# Maximum atomic spin moment, density of states near the Fermi level, distance to the site's neighbours and change in volume per atom for a set of point defects in crystals that contain copper

For 6 point defects in crystals that contain copper, the maximum atomic spin moment, density of states near the Fermi level, distance to the site's neighbours and change in volume per atom below were computed with PBEsol using VASP 6.6.1.

| crystal | crystal structure | defect | max. spin moment of an atom (μB) | DOS within 0.4 eV of the Fermi level (states/eV per atom) | mean distance to neighbours (Å) | change in volume (%) |
|---|---|---|---|---|---|---|
| CoCu2 | I4/mmm | 25% Fe | 2.5 | 0.794 | 2.50 | -0.1 |
| Co2Cu | P-3m1 | 4.17% Fe | 2.5 | 0.901 | 2.50 | 0.2 |
| NiCu3 | Cu3Au type | 8.33% Mn | 3.3 | 0.472 | 2.51 | 0.9 |
| Ta4Co6CuRh | Cm | 16.7% Fe | 1.5 | 1.246 | 2.58 | 0.5 |
| CoCuPt | P3m1 | 25% Ru | 1.8 | 1.026 | 2.62 | 1.9 |
| MnCuSb | half-Heusler | Bi-doped, cell of 24 atoms | 3.9 | 0.537 | 2.65 | 1.1 |

Ta4Co6CuRh with 16.7% Fe has the highest density of states near the Fermi level in the table, 1.246 states/eV per atom, and NiCu3 with 8.33% Mn the lowest, 0.472 states/eV per atom. In most pairs of crystals, the one with the higher density of states near the Fermi level has the smaller maximum atomic spin moment. The trend fails for Bi-doped MnCuSb against NiCu3 with 8.33% Mn. With the higher density of states near the Fermi level (0.537 states/eV per atom against 0.472 states/eV per atom), Bi-doped MnCuSb has the larger maximum atomic spin moment (3.9 μB against 3.3 μB).